**Density of states near the Fermi level and mean nearest-neighbour distance of films that contain zirconium**

Calculated values of density of states near the Fermi level and mean nearest-neighbour distance are given below for 6 films that contain zirconium. All were obtained with r2SCAN+SOC using the unnamed code.

```
crystal,crystal structure,film,DOS within 0.2 eV of the Fermi level (states/eV per atom),mean nearest-neighbour distance (Å)
Zr2TaGe2(100),P4/mbm,3.5 Å,1.3,2.7484
ZrB2(10-11),P6/mmm,6.5 Å,0.3,2.0007
Zr2S(11-20),CdI2 type,10.6 Å,0.7,2.5473
ZrHfC2(110),P4/mmm,7.0 Å,0.2,2.2735
ZrN(001),rock salt,18.2 Å,0.3,2.2566
Zr2WSi2(100),P4/mbm,6.7 Å,0.8,2.5878
```

The density of states near the Fermi level ranges from 0.2 states/eV per atom for ZrHfC2(110) to 1.3 states/eV per atom for Zr2TaGe2(100). Where the density of states near the Fermi level is higher, the mean nearest-neighbour distance is, as a rule, larger too. Against this trend, the mean nearest-neighbour distance of ZrB2(10-11) (2.0007 Å) is smaller than that of ZrHfC2(110) (2.2735 Å), even though the density of states near the Fermi level of ZrB2(10-11) (0.3 states/eV per atom) is higher than that of ZrHfC2(110) (0.2 states/eV per atom).